Elastic constant C11, band gap and shear modulus computed for a set of crystals that contain oxygen

For 7 crystals that contain oxygen, the elastic constant C11, band gap and shear modulus were calculated with LDA using VASP 6.6.1, and the results are given below.

| crystal | C11 (GPa) | band gap (eV) | shear modulus (GPa) |
|---|---|---|---|
| RuO2 (Pa-3) | 538.4 | 0.000 | 171.1 |
| BaScO2F (P4/mmm) | 281.4 | 3.099 | 84.0 |
| ZrGe2SnO6 (P4/mmm) | 281.5 | 1.593 | 75.0 |
| SiO2 (P4_12_12) | 40.3 | 5.505 | 35.9 |
| CuO (zinc blende) | 187.9 | 0.000 | 19.3 |
| CdO (P4_2/mnm) | 98.9 | 0.000 | 12.6 |
| AgNO3 (R-3c) | 99.9 | 1.368 | 11.7 |

At 538.4 GPa, RuO2 showed the highest elastic constant C11 of the table. SiO2 showed the lowest elastic constant C11, at 40.3 GPa. As a tendency, the elastic constant C11 was higher for crystals with a higher shear modulus. One exception was SiO2: its shear modulus was higher than that of AgNO3 (35.9 GPa against 11.7 GPa), yet its elastic constant C11 was lower (40.3 GPa against 99.9 GPa).